## Table of maximum atomic spin moment, volume per atom and orbital moment of the most magnetic element: crystals that contain vanadium

The table gives maximum atomic spin moment, volume per atom and orbital moment of the most magnetic element for 6 crystals that contain vanadium, calculated with rVV10 in VASP 6.6.1.

```
crystal           max. spin moment of an atom (μB)  volume per atom (Å³)  orbital moment of the most magnetic element (μB)
ZrVS4 (P-3m1)                                  1.1                 20.50                                           −0.0150
VSnS4 (P-3m1)                                  1.2                 20.86                                           −0.0156
VCrTe4 (P-3m1)                                 2.7                 26.73                                            0.0064
TiVS4 (P-3m1)                                  1.0                 18.67                                           −0.0113
HfVS4 (P-3m1)                                  1.1                 20.39                                           −0.0137
VTe2 (CdI2 type)                               1.3                 26.73                                           −0.0355
```

TiVS4 18.67 Å³, ZrVS4 20.50 Å³, HfVS4 20.39 Å³: one element goes down the group, and the volume per atom goes up and down. The tendency is for the maximum atomic spin moment to be larger in crystals whose volume per atom is larger.